**Crystals that contain bismuth: formation energy, density and mean nearest-neighbour distance**

The table lists formation energy, density and mean nearest-neighbour distance for 14 crystals that contain bismuth, calculated with PBEsol in Quantum ESPRESSO.

```
crystal           structure  formation energy (eV/atom)  density (g/cm³)  mean nearest-neighbour distance (Å)
Ca12Bi2Sb3PO3          Fmm2                     -1.6513              4.3                                 2.63
BiSb            zinc blende                      0.3181              6.3                                 3.05
Ba2TaBiO6            P2_1/c                     -2.4878              8.2                                 2.18
ScBi              rock salt                     -0.7363              8.1                                 2.97
CaTlBi         half-Heusler                     -0.2994              7.4                                 3.20
Bi2O3               P-42_1c                     -1.1957              9.2                                 2.14
LaYScBiO6                Pm                     -2.8292              6.4                                 2.13
CaBi3            Cu3Au type                     -0.4335              9.3                                 3.48
BaCa2PbBiSbS           I4mm                     -1.0296              5.7                                 2.90
ScTiBi2O6                R3                     -2.2538              8.0                                 2.07
Tl3BiCl6              Fm-3m                     -0.9241              4.9                                 2.96
TlBi              CsCl type                      0.0607             11.6                                 3.37
Ge2BiSb3Se8            C222                     -0.1829              6.2                                 2.78
Li2VBiO6                 R3                     -1.7502              5.6                                 1.92
```

As a rule, the formation energy is higher in crystals whose mean nearest-neighbour distance is larger. ScBi and Ge2BiSb3Se8 go against this tendency. ScBi has the larger mean nearest-neighbour distance (2.97 Å against 2.78 Å), yet its formation energy is lower: -0.7363 eV/atom against -0.1829 eV/atom. For the 6 crystals that contain oxygen, the mean formation energy comes to -2.0280 eV/atom. The other crystals give -0.4034 eV/atom. Compare Ba2TaBiO6 and Bi2O3: mean nearest-neighbour distance nearly equal at 2.18 Å and 2.14 Å, formation energy well apart at -2.4878 eV/atom and -1.1957 eV/atom. Calculations of this kind leave open whether each crystal can be made. Some of them exist only on paper.